# Longitudinal speed of sound and maximum zone-centre phonon frequency without LO shift of crystals that contain cadmium: calculated values

Calculations with PET-OMat-S in UPET 0.3.1 gave the longitudinal speed of sound and maximum zone-centre phonon frequency without LO shift of 13 crystals that contain cadmium, which the table reports.

| crystal | structure | longitudinal speed of sound (km/s) | max. phonon at Γ, no LO shift (cm⁻¹) |
|---|---|---|---|
| AlCd2O4 | spinel | 5.43 | 619.9 |
| Be4CdTe5 | I-4m2 | 4.17 | 505.6 |
| BeCd2Se2S | Imm2 | 4.14 | 464.1 |
| Mg2BeCd2Te5 | R3m | 3.43 | 450.2 |
| LiInCdNi | F-43m | 4.02 | 347.9 |
| MgCdSeS | Cm | 4.28 | 329.7 |
| Cd3NiS4 | Amm2 | 4.04 | 295.7 |
| ZnCd5SeS5 | P31m | 4.09 | 282.9 |
| Cd5TeSeS3 | R3m | 3.66 | 274.9 |
| Cd4Te2SeS | P3m1 | 3.34 | 251.3 |
| Cd2HgSe2S | I-4m2 | 3.35 | 235.1 |
| Zn2CdHgTe4 | I-4 | 3.18 | 166.9 |
| CdPb2Se3 | Immm | 3.14 | 139.1 |

Ordering the crystals by longitudinal speed of sound shows that the maximum zone-centre phonon frequency without LO shift is generally higher where the longitudinal speed of sound is higher. The tendency does not hold for ZnCd5SeS5 compared with Mg2BeCd2Te5. Although the longitudinal speed of sound of ZnCd5SeS5 is higher, at 4.09 km/s against 3.43 km/s, its maximum zone-centre phonon frequency without LO shift of 282.9 cm⁻¹ is lower than the 450.2 cm⁻¹ of Mg2BeCd2Te5.